The following table gives calculated values of ionisation energy and surface energy for 8 films with (001) faces that contain oxygen. The calculations were carried out in GPAW 26.7.0 at the PBEsol level.

```
crystal      crystal structure    film  ionisation energy (eV)  surface energy (J/m²)
ZrO2(001)             P4_2/mnm   9.7 Å                    6.06                   1.66
AgAsO2(001)                 C2   6.3 Å                    5.15                   0.32
CaMoO4(001)             I4_1/a  11.3 Å                    7.40                   0.48
GeO2(001)             P4_12_12   7.2 Å                    8.08                   1.59
NaVO3(001)                C2/c   5.5 Å                    7.36                   0.35
SiGeO4(001)             P2_1/c   4.7 Å                    8.22                   1.15
SiO2(001)               rutile   6.7 Å                    6.85                   2.99
HfO2(001)               rutile  11.2 Å                    5.48                   2.11
```

The ionisation energy of SiGeO4(001), 8.22 eV, is the highest in the set, whereas that of AgAsO2(001), 5.15 eV, is the lowest. No evident connection between the surface energy and the ionisation energy can be read from the table.